This table reports calculated electron affinity, ionisation energy, surface energy and minimum direct gap for 13 films with (11-20) faces. The calculations used r2SCAN+rVV10 in the unnamed plane-wave code.

```
crystal           crystal structure    film  electron affinity (eV)  ionisation energy (eV)  surface energy (J/m²)  minimum direct gap (eV)
CaClF(11-20)               P6_3/mmc   3.9 Å                   2.206                   8.382                   0.53                     6.18
LiTaO3(11-20)                   R3c  10.4 Å                   3.245                   7.249                   1.62                     4.00
MgCN2(11-20)               P6_3/mmc   8.1 Å                   1.768                   5.327                   1.00                     3.61
LaY3O6(11-20)                  P3m1   7.4 Å                   1.216                   4.417                   1.53                     3.29
MgZn2Te3(11-20)                P3m1   4.4 Å                   2.809                   5.806                   0.37                     3.00
InGaZnO4(11-20)                 R3m   8.4 Å                   4.370                   6.247                   1.44                     2.03
Al3GaP2N2(11-20)               P3m1   5.2 Å                   3.975                   5.625                   0.97                     1.79
BaMg2As2(11-20)               P-3m1  11.2 Å                   2.729                   4.124                   0.87                     1.51
Al4SbAsP2(11-20)                R3m   8.0 Å                   4.211                   5.409                   0.87                     1.51
SnPbSeS(11-20)                  R3m   8.5 Å                   3.403                   4.593                   0.33                     1.33
InCuO2(11-20)              P6_3/mmc   6.7 Å                   4.120                   4.659                   1.20                     0.55
Si3PbC4(11-20)                 P3m1   8.1 Å                   3.981                   4.361                   1.45                     0.42
ZnMoN2(11-20)              P6_3/mmc   5.8 Å                   3.871                   4.077                   3.01                     0.31
```

In most cases, the ionisation energy is higher where the minimum direct gap is larger. The tendency does not hold for LaY3O6(11-20) relative to Al4SbAsP2(11-20): with 3.29 eV against 1.51 eV, LaY3O6(11-20) has the larger minimum direct gap, but its ionisation energy of 4.417 eV is lower than that of Al4SbAsP2(11-20), 5.409 eV.